### A table of density of states near the Fermi level and work function for films with (110) faces

For 7 films with (110) faces we calculated the density of states near the Fermi level and work function with r2SCAN, using VASP, and the results are collected in the table below. The crystal structures had been relaxed beforehand with PBEsol.

```
crystal        crystal structure   film  DOS within 0.2 eV of the Fermi level (states/eV per atom)  work function (eV)
LiMg2Pt(110)             Heusler  6.8 Å                                                       0.42               3.849
TaCo2Mo(110)                Pmmm  8.6 Å                                                       1.14               4.835
ZrHfNbN3(110)               I4mm  4.5 Å                                                       0.43               2.807
ZrSi(110)              NiAs type  9.6 Å                                                       0.32               4.402
AlFe3Co2(110)             P4/mmm  5.9 Å                                                       0.72               4.760
ZrTiSi4(110)                F222  8.5 Å                                                       0.54               3.980
NiRuGe2(110)              P4/mmm  8.5 Å                                                       0.63               4.669
```

At one end of the range sits TaCo2Mo(110), whose work function is 4.835 eV, and at the other end sits ZrHfNbN3(110), with 2.807 eV. There is a general tendency for the density of states near the Fermi level to be higher where the work function is larger. A counterexample is ZrSi(110), whose work function (4.402 eV) is larger than that of ZrHfNbN3(110) (2.807 eV) but whose density of states near the Fermi level (0.32 states/eV per atom) is lower than the value for ZrHfNbN3(110) (0.43 states/eV per atom). TaCo2Mo(110) and AlFe3Co2(110) differ little in work function, at 4.835 eV and 4.760 eV, but clearly in density of states near the Fermi level, at 1.14 states/eV per atom and 0.72 states/eV per atom. For the 3 crystals that contain zirconium, the mean work function comes to 3.730 eV, and for the rest it comes to 4.528 eV.